Listed: lattice parameter b, volume per atom and minimum direct gap of 6 crystals of space group Cmc2_1 that contain sulfur, computed with HSE06 in the unnamed code.

| crystal | b (Å) | volume per atom (Å³) | minimum direct gap (eV) |
|---|---|---|---|
| Mg2ZnSe2S | 7.0853 | 24.0 | 3.494 |
| Mg2CdSeS2 | 7.1451 | 24.7 | 3.382 |
| Cu2SiS3 | 6.4235 | 17.9 | 2.748 |
| Ag2SnSeS2 | 7.2776 | 25.9 | 1.136 |
| Cu2GeSe2S | 6.7159 | 20.7 | 1.122 |
| CdHg2Se2S | 7.4440 | 28.1 | 0.587 |

At 7.4440 Å, the lattice parameter b of CdHg2Se2S is the largest in the table. The smallest is that of Cu2SiS3, at 6.4235 Å. The volume per atom and the lattice parameter b give identical orderings of all crystals listed.